Calculated minimum direct gaps for crystals that contain molybdenum

Below, the minimum direct gaps are listed for 9 crystals that contain molybdenum. These values were obtained from calculations with optB86b-vdW in VASP 6.6.1. Before these calculations, the structures were relaxed with r2SCAN+D3(BJ). No calculation was needed for the mean atomic mass, since it follows from the formula. It should be kept in mind that these calculations do not establish whether every crystal listed can be made. Some are known only on paper.

```
crystal           mean atomic mass (u)  minimum direct gap (eV)
MoTeSe (R3m)                    100.84                    1.292
Mo3TeSe5 (Cm)                    90.03                    1.285
WMo3Se7S (Cm)                    88.05                    1.347
WMoSe2S2 (Cm)                    83.64                    1.486
WMo3Te2S6 (Imm2)                 76.60                    0.678
Mo3TeSeS4 (Cm)                   69.18                    1.401
MoSeS (P-6m2)                    68.99                    0.797
Mo2SeS3 (P-3m1)                  61.18                    0.942
WMo3S8 (Pmm2)                    60.68                    1.533
```

The minimum direct gap ranges from 0.678 eV for WMo3Te2S6 to 1.533 eV for WMo3S8. In this table, the minimum direct gap does not follow the mean atomic mass in any clear way. Although their mean atomic masses are nearly the same, 69.18 u for Mo3TeSeS4 and 68.99 u for MoSeS, the two differ clearly in minimum direct gap: 1.401 eV for Mo3TeSeS4, 0.797 eV for MoSeS.